Survey of density, mean nearest-neighbour distance and formation energy across crystals of space group Pm-3m

For 11 crystals of space group Pm-3m, the density, mean nearest-neighbour distance and formation energy were calculated with vdW-DF-C09 using SIESTA 5.4.2, and the results are collected in the table below. Mean atomic masses are included for reference. They are fixed by the composition and do not come from the calculations.

```
crystal   density (g/cm³)  mean nearest-neighbour distance (Å)  formation energy (eV/atom)  mean atomic mass (u)
Mg3SiO               2.58                                2.287                       −1.13                    23
Ca3SbAs              3.32                                2.930                       −0.99                    63
Sr3SbAs              4.00                                3.116                       −0.99                    92
Ba3SbAs              4.49                                3.293                       −0.90                   122
Ca3PbSe4             5.05                                2.980                       −1.81                    80
Sr3VO4               5.16                                2.477                       −2.60                    47
Ti3CrN4              5.68                                2.095                       −1.95                    31
ZrTi3N4              5.96                                2.164                       −2.23                    36
Mn4N                 7.68                                2.002                       −0.36                    47
HfTi3N4              7.85                                2.155                       −2.25                    47
Ni4N                 8.25                                1.995                       −0.04                    50
```

Of the crystals listed, Ba3SbAs has the largest mean nearest-neighbour distance, at 3.293 Å, and Ni4N the smallest mean nearest-neighbour distance, at 1.995 Å. The mean nearest-neighbour distance and the density broadly move in opposite directions: entries whose mean nearest-neighbour distance is larger mostly have a density that is lower.

An exception is Ba3SbAs compared with Mg3SiO: although the mean nearest-neighbour distance of Ba3SbAs is larger (3.293 Å against 2.287 Å), its density is higher (4.49 g/cm³ against 2.58 g/cm³). The mean nearest-neighbour distance increases steadily through the series Ca3SbAs 2.930 Å, Sr3SbAs 3.116 Å, Ba3SbAs 3.293 Å, which differs only in one element taken from successive rows of the same group.